# Crystals that contain indium: formation energy, density and volume per atom

The table below lists the formation energy, density and volume per atom of 16 crystals that contain indium, calculated with PBE in CP2K. The mean atomic mass listed in the table is not a result of the calculations but follows directly from the chemical formula. The densities obtained here are likely to be slightly too low, since PBE usually gives volumes slightly larger than measured.

```
crystal        structure  formation energy (eV/atom)  density (g/cm³)  mean atomic mass (u)  volume per atom (Å³)
InCuSi2O6           C2/c                     -1.9256            3.691                    33                  14.9
Sc2InBN4              Cm                     -0.8238            3.928                    34                  14.4
Li2AlInTe4           I-4                     -0.7635            4.309                    83                  32.1
Al2In2Sb2AsP        Pmm2                     -0.2180            4.530                    79                  29.0
InAlSb2            F-43m                     -0.1449            4.789                    96                  33.4
ScAl6InN8           R-3m                     -1.0716            4.792                    27                   9.4
In4Sb2AsP          P-42m                     -0.1556            5.183                   101                  32.4
InS            NiAs type                     -0.3548            5.242                    73                  23.3
InSb            wurtzite                     -0.1262            5.332                   118                  36.8
YGa2InO6           P-3m1                     -2.1642            5.850                    44                  12.5
TaIn2SbO8             Cm                     -1.6963            6.786                    55                  13.5
Li2TaNb3In2N8       C222                     -0.5777            7.654                    51                  11.1
In2Ag             I4/mcm                     -0.0276            7.951                   113                  23.5
Zr4In2FeCo2Ni       Amm2                     -0.3322            7.995                    83                  17.2
In2Ni3Pd            I4mm                     -0.0890            8.922                    85                  15.9
In2Ni3Au           P-6m2                     -0.1071            9.675                   100                  17.2
```

Among these crystals, the formation energy is highest for In2Ag (-0.0276 eV/atom) and lowest for YGa2InO6 (-2.1642 eV/atom). The formation energy and the mean atomic mass tend to increase together: crystals with a higher formation energy mostly show a higher mean atomic mass. ScAl6InN8 departs from this tendency: its formation energy is higher than that of YGa2InO6 (-1.0716 eV/atom against -2.1642 eV/atom), yet its mean atomic mass is lower (27 u against 44 u). The 3 crystals that contain oxygen have a mean formation energy of -1.9287 eV/atom, against -0.3686 eV/atom for the remaining crystals.